## Worked example: lattice parameter a, minimum direct gap and density of crystals of space group P3m1 that contain tellurium

Below you will find 13 crystals of space group P3m1 that contain tellurium, together with their lattice parameter a, minimum direct gap and density. These numbers were calculated using VASP and r2SCAN+D4. Unlike the other columns, the mean atomic mass is simply worked out from the formula of each crystal.

```
crystal     a (Å)  minimum direct gap (eV)  mean atomic mass (u)  density (g/cm³)
Cd2HgTe3     4.63                      0.4                 134.7            6.402
MgCd2Te3     4.60                      1.6                 105.3            5.092
MgHgTe2      4.60                      0.6                 120.0            5.821
Mg4Te3Se     4.47                      2.7                  69.9            3.696
ZnCdTe2      4.44                      1.3                 108.2            5.705
Mg3Te2Se     4.43                      2.5                  67.8            3.666
MgZn3Te4     4.35                      1.9                  91.4            5.148
Cd6TeSe3S2   4.31                      0.4                  91.9            5.379
GaIn3Te4     4.26                      0.6                 115.6            5.510
Zn4Te3Se     4.22                      1.2                  90.4            5.613
Al4Te2SeS    3.87                      1.9                  59.3            3.597
Ga4TeSeS2    3.75                      0.9                  68.7            4.662
Al4TeSeS2    3.74                      1.8                  47.3            3.159
```

Broadly speaking, where the mean atomic mass is higher, the lattice parameter a is larger as well. Compare GaIn3Te4 with Mg4Te3Se. Although GaIn3Te4 has the higher mean atomic mass of the two (115.6 u and 69.9 u), its lattice parameter a of 4.26 Å is smaller than the 4.47 Å of Mg4Te3Se. We see this again for Zn4Te3Se and Mg3Te2Se. Here Zn4Te3Se has the higher mean atomic mass, 90.4 u compared with 67.8 u for Mg3Te2Se. Even so, its lattice parameter a is smaller, at 4.22 Å as opposed to 4.43 Å. Of the crystals in the table, Cd2HgTe3 has the largest lattice parameter a, at 4.63 Å, and Al4TeSeS2 has the smallest, at 3.74 Å.

Whether every one of these crystals can be made is not something these calculations reveal, and some exist only on paper.